The distance to the site's neighbours and change in volume per atom of 10 point defects in crystals that contain tantalum are shown below. They were computed with MACE at the MACE-MPA-0 level.

| crystal | crystal structure | defect | mean distance to neighbours (Å) | change in volume (%) |
|---|---|---|---|---|
| TaGa2SbO8 | Cmmm | Ge-doped, cell of 48 atoms | 1.952 | -0.319 |
| TaMo2N3 | Pmm2 | 12.5% Nb | 2.234 | -0.035 |
| TaC | I4/mmm | F-doped, −2% biaxial strain in the (001) plane, cell of 32 atoms | 2.385 | 1.291 |
| TiTaSi2 | R-3m | 25% Zr | 2.623 | 2.259 |
| Ta2O5 | Cmmm | Mo-doped, cell of 28 atoms | 2.001 | 0.221 |
| TaInO4 | P2/c | 3.12% H | 2.157 | 0.190 |
| ZrTi2TaSi8 | Pmm2 | 12.5% Sb | 2.715 | 6.005 |
| K2TaNbO6 | Fm-3m | Ti-doped, cell of 40 atoms | 2.020 | -0.521 |
| TaWN2 | Pmm2 | 16.7% C | 2.194 | 0.783 |
| TaWMo2P4 | Amm2 | 8.33% S | 2.470 | 0.032 |

ZrTi2TaSi8 with 12.5% Sb has the largest change in volume per atom in the table (6.005 %). The smallest belongs to Ti-doped K2TaNbO6 (-0.521 %). The distance to the site's neighbours and the change in volume per atom tend to rise together. A larger distance to the site's neighbours usually goes with a larger change in volume per atom. TaMo2N3 with 12.5% Nb and Mo-doped Ta2O5 are an exception. TaMo2N3 with 12.5% Nb has the larger distance to the site's neighbours (2.234 Å against 2.001 Å). Yet its change in volume per atom is smaller, at -0.035 % against 0.221 %. Averaged over the 4 crystals that contain oxygen, the change in volume per atom is -0.107 %. Averaged over the others, it is 1.722 %.